**Estimated Vickers hardness and entropy at 298 K for a set of crystals that contain phosphorus**

This section collects estimated Vickers hardness and entropy at 298 K for 9 crystals that contain phosphorus. The values are results of PET-OMAD-S calculations carried out with UPET 0.3.1.

| crystal | structure | estimated Vickers hardness (GPa) | entropy at 298 K (J/(K·mol of atoms)) |
|---|---|---|---|
| In3As2P | I-4m2 | 4.03 | 36.96 |
| Al2SbP | R3m | 4.59 | 27.54 |
| In3SbAsP | Cm | 3.64 | 39.21 |
| Al2GaAs2P | P3m1 | 5.76 | 27.94 |
| Al2SbP | P-4m2 | 5.01 | 27.52 |
| Ga4Sb3P | P-43m | 4.53 | 36.23 |
| Al2GaP3 | P3m1 | 6.52 | 23.53 |
| Al3P2N | Cmc2_1 | 8.02 | 18.26 |
| Al4SbP3 | P-43m | 5.54 | 24.65 |

The estimated Vickers hardness and the entropy at 298 K tend to move in opposite directions: a higher estimated Vickers hardness usually comes with a lower entropy at 298 K. Against this trend, Al2GaAs2P has a higher estimated Vickers hardness than Al2SbP (P-4m2) (5.76 GPa versus 5.01 GPa), and still the entropy at 298 K of Al2GaAs2P is higher: 27.94 J/(K·mol of atoms) against 27.52 J/(K·mol of atoms).